This data set lists the elastic constant C11, Poisson's ratio, Young's modulus and elastic constant C44 of 7 crystals that contain carbon. All values were calculated with rVV10 in the unnamed plane-wave code.

| crystal | structure | C11 (GPa) | Poisson's ratio | Young's modulus (GPa) | C44 (GPa) |
|---|---|---|---|---|---|
| ThC | rock salt | 219.4 | 0.27 | 184 | 78 |
| GePbC2 | P-6m2 | 246.5 | 0.28 | 74 | 9 |
| Ti2Te2C | I4/mmm | 173.0 | 0.26 | 67 | 15 |
| TeCO | R3m | 12.7 | 0.27 | 13 | 4 |
| ZnCdC2N4 | R-3m | 109.7 | 0.40 | 60 | 10 |
| Te2C | Pa-3 | 14.3 | 0.36 | 9 | 4 |
| Co2CCl2 | P-3m1 | 154.5 | 0.36 | 51 | 7 |

As a rule, though not without exception, a higher elastic constant C11 is accompanied by a higher Young's modulus in this set. GePbC2 and ThC go against this tendency. The elastic constant C11 of GePbC2 is higher (246.5 GPa compared with 219.4 GPa), but its Young's modulus, at 74 GPa, is lower than the 184 GPa of ThC. At 246.5 GPa, the elastic constant C11 of GePbC2 is the highest in the table, whereas that of TeCO, at 12.7 GPa, is the lowest.